The band gap and formation energy of 12 crystals that contain oxygen were calculated with r2SCAN in GPAW and are gathered in the table that follows. No calculation lies behind the mean atomic mass, which is determined by the composition given in the formula.

| crystal | structure | band gap (eV) | mean atomic mass (u) | formation energy (eV/atom) |
|---|---|---|---|---|
| ZrTi3O8 | Immm | 2.4 | 30.2 | -3.375 |
| CaCuO2 | P4/mmm | 0.0 | 33.9 | -1.961 |
| BaZr2PbO6 | Cmcm | 3.5 | 62.3 | -3.143 |
| ScInO3 | R3c | 3.5 | 41.6 | -2.811 |
| MgTiO3 | P4mm | 3.4 | 24.0 | -2.969 |
| CuSnO3 | R-3 | 0.0 | 46.1 | -1.242 |
| SrTi2PbO6 | I-42m | 2.3 | 48.7 | -2.968 |
| ZrHf2TiO8 | P2 | 3.5 | 52.0 | -3.619 |
| LuScSiGeO7 | P1 | 5.2 | 39.3 | -3.091 |
| Sc3InO6 | Cm | 4.2 | 34.6 | -3.273 |
| HfPbO3 | I4/mcm | 2.6 | 86.7 | -2.740 |
| Nb3MoO8 | Cmmm | 0.0 | 41.9 | -2.617 |

At -1.242 eV/atom, the formation energy of CuSnO3 is the highest listed, whereas that of ZrHf2TiO8, at -3.619 eV/atom, is the lowest. As a rule, though with exceptions, a crystal whose band gap is larger has a lower formation energy. Not every pair follows it, however. For ScInO3 the band gap is 3.5 eV and for ZrTi3O8 it is 2.4 eV, so ScInO3 has the larger band gap, but its formation energy of -2.811 eV/atom is higher than the -3.375 eV/atom found for ZrTi3O8. The 3 crystals that contain zirconium have a mean formation energy of -3.379 eV/atom, while the remaining ones average -2.630 eV/atom.